Using FLEUR with LDA, we calculated the density of states near the Fermi level and Fermi velocity of 9 crystals of three elements, and the results are collected in the table. Before the calculations, each structure was relaxed with PBEsol. Values of mean atomic mass follow from the formula alone.

\begin{tabular}{lrrr}
\hline
crystal & DOS within 0.2 eV of the Fermi level (states/eV per atom) & mean atomic mass (u) & mean Fermi velocity (×10⁵ m/s) \\
\hline
AlCo2Pt (I4/mmm) & 1.2 & 84.98 & 2.3 \\
Sc2ZnPb (P4/mmm) & 0.7 & 90.62 & 3.1 \\
Ti2AlCu (I4/mmm) & 1.2 & 46.57 & 3.2 \\
PtMoSi (I4mm) & 0.9 & 106.37 & 3.9 \\
CrMoN2 (P-3m1) & 0.7 & 43.99 & 4.5 \\
HfAlPd2 (Heusler) & 0.6 & 104.58 & 4.7 \\
Lu2BiSb (R-3m) & 0.2 & 170.17 & 7.4 \\
Li2GaPt (F-43m) & 0.3 & 69.67 & 8.7 \\
InAu2Sn (P-6m2) & 0.3 & 156.87 & 10.2 \\
\hline
\end{tabular}

Across the table, density of states near the Fermi level mostly falls as Fermi velocity increases, so a higher Fermi velocity tends to mean a lower density of states near the Fermi level. PtMoSi and Sc2ZnPb run against this tendency: PtMoSi has the higher Fermi velocity of the two (3.9 ×10⁵ m/s against 3.1 ×10⁵ m/s), yet its density of states near the Fermi level is higher (0.9 states/eV per atom against 0.7 states/eV per atom). The 3 crystals that contain aluminium have a mean Fermi velocity of 3.4 ×10⁵ m/s, the others one of 6.3 ×10⁵ m/s.